The density of states near the Fermi level and surface energy of 21 films with (001) faces follow, all computed in FLEUR MaX-R8.1 with PBEsol.

| crystal | crystal structure | film | DOS within 0.2 eV of the Fermi level (states/eV per atom) | surface energy (J/m²) |
|---|---|---|---|---|
| Y(001) | fcc | 7.5 Å | 2.4 | 1.09 |
| Mo(001) | bcc | 4.7 Å | 2.2 | 3.82 |
| Pd(001) | fcc | 11.6 Å | 2.1 | 1.91 |
| Pt(001) | fcc | 11.8 Å | 1.8 | 2.21 |
| CoO(001) | rock salt | 10.4 Å | 1.6 | 0.64 |
| CoNi(001) | Fd-3m | 5.2 Å | 1.5 | 2.86 |
| Ir(001) | fcc | 15.3 Å | 1.1 | 3.25 |
| V(001) | bcc | 8.9 Å | 1.0 | 2.67 |
| Fe2Si(001) | I4/mmm | 8.8 Å | 1.0 | 3.18 |
| FeB(001) | Cmcm | 4.4 Å | 0.9 | 3.51 |
| VW2(001) | Fmmm | 19.5 Å | 0.6 | 3.30 |
| WGe2(001) | I4/mmm | 16.4 Å | 0.6 | 1.82 |
| SnSb(001) | rock salt | 9.1 Å | 0.6 | 0.39 |
| IrSi(001) | Pnma | 6.3 Å | 0.5 | 2.41 |
| NiGe(001) | Pnma | 11.5 Å | 0.5 | 1.69 |
| Al(001) | fcc | 14.1 Å | 0.4 | 1.15 |
| TiN(001) | rock salt | 10.5 Å | 0.4 | 1.52 |
| NiSi(001) | Pnma | 11.0 Å | 0.4 | 2.14 |
| HfN(001) | rock salt | 13.5 Å | 0.3 | 1.66 |
| TiC(001) | rock salt | 6.4 Å | 0.2 | 1.95 |
| HfC(001) | rock salt | 7.0 Å | 0.2 | 1.99 |

The surface energy and the density of states near the Fermi level show no clear relation here.